What follows are the calculated effective electron mass, band gap, effective hole mass and lattice parameter a of 6 crystals of space group P-4m2. The method was rev-vdW-DF2, and the program was CP2K 2026.2.

| crystal | electron mass (mₑ) | band gap (eV) | hole mass (mₑ) | a (Å) |
|---|---|---|---|---|
| Al2Ga2SbAs3 | 0.04 | 0.5 | 0.10 | 4.15 |
| Cd2SeS | 0.07 | 0.6 | 0.19 | 4.28 |
| Zn2TeS | 0.10 | 0.7 | 0.20 | 4.12 |
| LiInTe2 | 0.12 | 0.7 | 0.28 | 4.53 |
| CdZnS2 | 0.13 | 1.2 | 0.30 | 3.99 |
| CdPbS2 | 0.36 | 1.0 | 0.81 | 4.39 |

At the top of the effective hole mass scale sits CdPbS2, with 0.81 mₑ. At the bottom sits Al2Ga2SbAs3, with 0.10 mₑ. Whatever crystal comes next by effective electron mass also comes next by effective hole mass. The two orders are the same. The 3 crystals that contain cadmium have a mean effective hole mass of 0.43 mₑ. The others average 0.19 mₑ.